## Comparing work function and mean nearest-neighbour distance across films with (110) faces

We use VASP with PBEsol to calculate the work function and mean nearest-neighbour distance of 8 films with (110) faces. The table shows the results.

```
crystal        crystal structure                    film  work function (eV)  mean nearest-neighbour distance (Å)
Al4Ni3(110)                 C2/m                   7.2 Å                 4.2                                 2.36
NiCu(110)                 P4/mmm                   7.0 Å                 4.9                                 2.43
ScZn2Ag3(110)                  –  7 Å, Zn at the surface                 4.2                                 2.72
Ni2Pt(110)                     –  8 Å, Pt at the surface                 5.3                                 2.43
TaVC2(110)                P4/mmm                  10.8 Å                 3.9                                 2.09
Al2CuIr(110)              P4/mmm                  12.6 Å                 4.8                                 2.53
CeHfN2(110)                    –  7 Å, Ce at the surface                 1.9                                 2.27
CeS(110)               rock salt                   9.9 Å                 2.4                                 2.76
```

The work function does not follow the mean nearest-neighbour distance in any clear way here. The mean nearest-neighbour distance ranges from 2.09 Å for TaVC2(110) up to 2.76 Å for CeS(110).